# Change in volume per atom and distance to the site's neighbours computed for point defects in crystals that contain arsenic

The table listed the change in volume per atom and distance to the site's neighbours of 10 point defects in crystals that contain arsenic, calculated with PBE in VASP 6.6.1.

```
crystal,crystal structure,defect,change in volume (%),mean distance to neighbours (Å)
GaIn4As5,Imm2,20% Sn,4.3,2.87
Ga3In4As6P,R3m,25% Pb,3.3,2.82
ScAlAs2,R-3m,"Ge-doped, cell of 28 atoms",1.3,2.75
AlInSbAs,Pmm2,12.5% Cd,1.1,2.75
Ga4InAs3P2,R3m,"Pb-doped, cell of 40 atoms",1.3,2.72
EuAgAs,P6_3/mmc,25% Sn,3.8,2.66
TaNbAsP,Cm,25% Si,0.8,2.58
Ga3In3SbAs5,Pm,"Zn-doped, cell of 24 atoms",-0.5,2.51
PdAs2,Pa-3,12.5% S,-0.6,2.50
GaInAs2,P3m1,"Si-doped, cell of 36 atoms",-0.4,2.50
```

The table showed a tendency for crystals of larger distance to the site's neighbours to have a larger change in volume per atom. An exception was Ge-doped ScAlAs2: its distance to the site's neighbours of 2.75 Å was larger than the 2.66 Å of EuAgAs with 25% Sn, yet its change in volume per atom, 1.3 %, was smaller than that of EuAgAs with 25% Sn, 3.8 %. No crystal in the table exceeded GaIn4As5 with 20% Sn in change in volume per atom, which came to 4.3 %, and none fell below PdAs2 with 12.5% S, at -0.6 %.